**Computed ionisation energy, minimum direct gap and electron affinity for films that contain germanium**

For 7 films that contain germanium, the ionisation energy, minimum direct gap and electron affinity were calculated with PBEsol+D3(BJ) using VASP 6.6.1, and the results are given in the table. The calculations were carried out on structures that had already been relaxed with PBEsol.

\begin{tabular}{lrrrrr}
\hline
crystal & crystal structure & film & ionisation energy (eV) & minimum direct gap (eV) & electron affinity (eV) \\
\hline
MgGeN2(100) & Pna2\_1 & 13.7 Å & 4.889 & 1.489 & 3.45 \\
GeSn(11-20) & P3m1 & 8.6 Å, H-capped & 4.486 & 0.672 & 3.87 \\
SiGe2Pb(11-20) & R3m & 4.2 Å & 4.700 & 0.573 & 4.42 \\
SiGe3Sn2(010) & Cm & 6.3 Å, H-capped & 4.618 & 1.373 & 3.46 \\
Ge2Sn(10-11) & P-3m1 & 6.9 Å, H-capped & 4.532 & 0.324 & 4.21 \\
GeS2(110) & I-42d & 11.8 Å & 6.627 & 2.051 & 4.58 \\
Si2GeN4(100) & P2\_1/m & 13.5 Å & 6.914 & 1.755 & 5.69 \\
\hline
\end{tabular}

- Crystals with a higher ionisation energy tend to have a larger minimum direct gap as well.
- Counter to the trend, SiGe2Pb(11-20) shows a minimum direct gap of 0.573 eV, which is smaller than the 0.672 eV found for GeSn(11-20), even though SiGe2Pb(11-20) has the higher ionisation energy (4.700 eV against 4.486 eV).
- When the table is divided into the 3 crystals that contain tin and the others, mean minimum direct gaps of 0.790 eV and 1.467 eV are found, respectively.